**Values of effective electron mass and minimum direct gap for crystals of three elements**

Calculated effective electron mass and minimum direct gap are given here for 7 crystals of three elements. The method is AM05+U, and the program is VASP. These calculations start from structures relaxed with PBEsol. No calculation enters the mean atomic mass. It is fixed by the composition.

| crystal | mean atomic mass (u) | electron mass (mₑ) | minimum direct gap (eV) |
|---|---|---|---|
| V2Zn2O7 (C2/m) | 31.33 | 1.4 | 2.593 |
| CuBiO2 (R-3m) | 76.13 | 0.4 | 2.221 |
| CaIn2Se4 (I-4) | 83.66 | 0.2 | 1.782 |
| CrSbO3 (R3c) | 44.35 | 0.6 | 2.517 |
| HfSnS4 (Pc) | 70.91 | 0.6 | 0.425 |
| ZnCdCl4 (I-4) | 53.27 | 0.5 | 3.781 |
| Au3PS4 (Pmn2_1) | 93.77 | 0.5 | 1.271 |

The effective electron mass ranges from 0.2 mₑ for CaIn2Se4 to 1.4 mₑ for V2Zn2O7. The effective electron mass and the mean atomic mass tend to move in opposite directions in this table. Compare Au3PS4 with CuBiO2. The effective electron mass of Au3PS4 is larger: 0.5 mₑ against 0.4 mₑ. The mean atomic mass of Au3PS4 is higher: 93.77 u against 76.13 u.